**Computed band gap, ionisation energy and electron affinity across films with (11-20) faces**

For 11 films with (11-20) faces, the band gap, ionisation energy and electron affinity shown below come from calculations with HSE06@PBE, run in GPAW. The atoms sit where a prior relaxation with r2SCAN placed them.

| crystal | crystal structure | film | band gap (eV) | ionisation energy (eV) | electron affinity (eV) |
|---|---|---|---|---|---|
| CsLuS2(11-20) | R-3m | 5.9 Å | 2.83 | 4.512 | 1.687 |
| NaYS2(11-20) | R-3m | 5.9 Å | 2.89 | 5.189 | 2.303 |
| SiSn(11-20) | wurtzite | 4.2 Å, H-capped | 3.34 | 5.792 | 2.454 |
| SiGe(11-20) | wurtzite | 7.8 Å, H-capped | 2.33 | 5.101 | 2.774 |
| ZnCdTe2(11-20) | P3m1 | 4.4 Å | 3.19 | 6.109 | 2.921 |
| Zn2CdSeS2(11-20) | P3m1 | 3.9 Å | 3.45 | 6.755 | 3.303 |
| AlAs(11-20) | wurtzite | 10.0 Å | 2.29 | 5.846 | 3.558 |
| ZnCdHgTe3(11-20) | P3m1 | 6.7 Å | 1.94 | 5.592 | 3.653 |
| InAlN2(11-20) | R3m | 9.9 Å | 1.92 | 5.962 | 4.044 |
| GaAlAs2(11-20) | R3m | 6.1 Å | 0.94 | 5.588 | 4.647 |
| GaInS3(11-20) | R3c | 9.5 Å | 2.01 | 7.170 | 5.161 |

By and large, the larger the band gap, the smaller the electron affinity. The tendency has exceptions, among them Zn2CdSeS2(11-20) and CsLuS2(11-20). Although the band gap of Zn2CdSeS2(11-20) is larger, at 3.45 eV against 2.83 eV, its electron affinity is larger: 3.303 eV against 1.687 eV. GaInS3(11-20) and InAlN2(11-20) break the pattern too: GaInS3(11-20) has the larger band gap of the two (2.01 eV against 1.92 eV), yet its electron affinity of 5.161 eV is larger than the 4.044 eV of InAlN2(11-20). Zn2CdSeS2(11-20) tops the list for band gap with 3.45 eV, while GaAlAs2(11-20) comes last with 0.94 eV.